## Results for crystals of space group I-4: minimum direct gaps

The minimum direct gaps of 9 crystals of space group I-4 are listed below. They were computed with GPAW, using HSE06@PBE. Before these calculations, the structures were relaxed with PBE. The mean atomic mass depends only on the formula, not on the calculations.

<table>
<tr><th>crystal</th><th>mean atomic mass (u)</th><th>minimum direct gap (eV)</th></tr>
<tr><td>NaLiB2O4</td><td>14</td><td>8.6</td></tr>
<tr><td>LaTaSi2O8</td><td>42</td><td>5.1</td></tr>
<tr><td>Li2CdSiS4</td><td>35</td><td>4.3</td></tr>
<tr><td>Li2CdSiSe4</td><td>59</td><td>3.2</td></tr>
<tr><td>LiPbBO4</td><td>41</td><td>3.0</td></tr>
<tr><td>Zr5SiN8</td><td>43</td><td>2.5</td></tr>
<tr><td>Li2CdSiTe4</td><td>83</td><td>2.5</td></tr>
<tr><td>GaInAg2S4</td><td>66</td><td>1.7</td></tr>
<tr><td>ZrHfSiGeS8</td><td>52</td><td>1.6</td></tr>
</table>

The minimum direct gap of NaLiB2O4 is 8.6 eV, the largest in the table. The minimum direct gap of ZrHfSiGeS8 is 1.6 eV, the smallest. The table shows an inverse link. A higher mean atomic mass mostly comes with a smaller minimum direct gap. Compare Li2CdSiTe4 with ZrHfSiGeS8. The mean atomic mass is higher for Li2CdSiTe4 (83 u) than for ZrHfSiGeS8 (52 u). Still, the minimum direct gap of Li2CdSiTe4 is larger, at 2.5 eV against 1.6 eV. Along Li2CdSiS4 4.3 eV, Li2CdSiSe4 3.2 eV, Li2CdSiTe4 2.5 eV, one element is replaced by the next one down its group. Each step lowers the minimum direct gap. Among the crystals, 3 contain oxygen. Their mean minimum direct gap is 5.6 eV, against 2.6 eV for the rest.